Crystals of space group P2/m: maximum zone-centre phonon frequency without LO shift, mean nearest-neighbour distance, formation energy and lattice parameter c

In this exercise we look at 6 crystals of space group P2/m. Their maximum zone-centre phonon frequency without LO shift, mean nearest-neighbour distance, formation energy and lattice parameter c were calculated with optB88-vdW, using SIESTA 5.4.2, and are listed in the table.

```json
[
  {"crystal": "TaBiBr8", "max. phonon at Γ, no LO shift (cm⁻¹)": 243, "mean nearest-neighbour distance (Å)": 2.602, "formation energy (eV/atom)": -1.17, "c (Å)": 6.65},
  {"crystal": "MoSnS4", "max. phonon at Γ, no LO shift (cm⁻¹)": 336, "mean nearest-neighbour distance (Å)": 2.469, "formation energy (eV/atom)": -0.74, "c (Å)": 6.62},
  {"crystal": "GeSeS", "max. phonon at Γ, no LO shift (cm⁻¹)": 321, "mean nearest-neighbour distance (Å)": 2.534, "formation energy (eV/atom)": -0.29, "c (Å)": 6.23},
  {"crystal": "PtSnS4", "max. phonon at Γ, no LO shift (cm⁻¹)": 323, "mean nearest-neighbour distance (Å)": 2.467, "formation energy (eV/atom)": -0.67, "c (Å)": 6.35},
  {"crystal": "TaSbBr8", "max. phonon at Γ, no LO shift (cm⁻¹)": 243, "mean nearest-neighbour distance (Å)": 2.581, "formation energy (eV/atom)": -1.13, "c (Å)": 6.62},
  {"crystal": "ZrSnS4", "max. phonon at Γ, no LO shift (cm⁻¹)": 317, "mean nearest-neighbour distance (Å)": 2.598, "formation energy (eV/atom)": -1.17, "c (Å)": 6.53}
]
```

In most cases, a crystal with a higher maximum zone-centre phonon frequency without LO shift has a smaller mean nearest-neighbour distance. Against this tendency, MoSnS4 has a higher maximum zone-centre phonon frequency without LO shift than PtSnS4 (336 cm⁻¹ against 323 cm⁻¹) and still a larger mean nearest-neighbour distance (2.469 Å against 2.467 Å). Averaged over the 3 crystals that contain tin, the maximum zone-centre phonon frequency without LO shift is 325 cm⁻¹, compared with 269 cm⁻¹ for the rest.